Table of band gap, electron affinity and ionisation energy for films that contain indium

The following 14 films that contain indium are shown with band gap, electron affinity and ionisation energy. The calculations used LDA and were run in SIESTA 5.4.2. All calculations start from structures relaxed with PBEsol.

```
crystal          crystal structure    film  band gap (eV)  electron affinity (eV)  ionisation energy (eV)
InBSbN(11-20)                  R3m   3.6 Å          1.339                    3.56                     4.9
InTlS2(11-20)             P6_3/mmc   5.7 Å          0.930                    3.98                     4.9
AlInTeC(11-20)                 R3m   7.7 Å          0.985                    3.94                     4.9
In5SbAs4(100)                I-4m2   4.4 Å          1.159                    3.81                     5.0
In3AsN2(100)                  Imm2   5.6 Å          0.568                    4.53                     5.1
In3SbAs2(11-20)               P3m1   4.4 Å          1.406                    3.70                     5.1
In5As3P2(11-20)                R3m   8.5 Å          1.056                    4.12                     5.2
InP(110)               zinc blende   8.4 Å          1.267                    4.00                     5.3
Ga4InP5(11-20)                 R3m   7.8 Å          1.156                    4.21                     5.4
InAlN2(11-20)                  R3m   9.9 Å          1.006                    4.43                     5.4
InB2P3(100)                   Imm2   3.4 Å          1.551                    4.01                     5.6
ScInO3(100)                   C2/m   5.7 Å          1.871                    4.37                     6.2
GaInO3(0001)                   R-3  18.8 Å          1.729                    4.85                     6.6
TaInO4(001)                   P2/c   5.2 Å          2.587                    4.45                     7.0
```

A larger band gap goes with a higher ionisation energy in most cases here. InBSbN(11-20) and InAlN2(11-20) go against this. The band gap of InBSbN(11-20) is larger, 1.339 eV against 1.006 eV. Yet its ionisation energy is lower, 4.9 eV against 5.4 eV.

In3SbAs2(11-20) against Ga4InP5(11-20) is a further exception. For In3SbAs2(11-20) the band gap is 1.406 eV, for Ga4InP5(11-20) it is 1.156 eV, so In3SbAs2(11-20) has the larger band gap. The ionisation energy of In3SbAs2(11-20) is 5.1 eV, which is lower than 5.4 eV. Crystals that contain oxygen, 3 of them, have a mean band gap of 2.062 eV. The remaining ones have a mean of 1.129 eV.